We ran PBE calculations in SIESTA for 7 crystals that contain sodium. The table gives the resulting band gap, elastic constant C11, elastic constant C12 and mean nearest-neighbour distance for each of them.

```
crystal      structure  band gap (eV)  C11 (GPa)  C12 (GPa)  mean nearest-neighbour distance (Å)
NaAsF6           Fm-3m          4.376      59.31       6.45                                1.851
Na2Sn2O3          R-3m          1.582      73.45      25.69                                2.313
NaInO     half-Heusler          0.000      90.88      16.42                                2.665
NaHgP           P4/nmm          0.000      75.89      17.80                                2.809
NaGa3            Fm-3m          0.000      28.10      31.17                                2.980
Na2Se         P6_3/mmc          1.050      43.78      41.26                                2.982
NaGa2Cd        Heusler          0.000      38.35      39.38                                3.024
```

At the top of the range, the mean nearest-neighbour distance of NaGa2Cd is largest, at 3.024 Å. At the bottom sits NaAsF6, with 1.851 Å. There is a general tendency for a larger mean nearest-neighbour distance to come with a higher elastic constant C12, with some exceptions. Compare Na2Sn2O3 with NaInO: the elastic constant C12 is higher for Na2Sn2O3 (25.69 GPa against 16.42 GPa), while the mean nearest-neighbour distance is smaller (2.313 Å against 2.665 Å).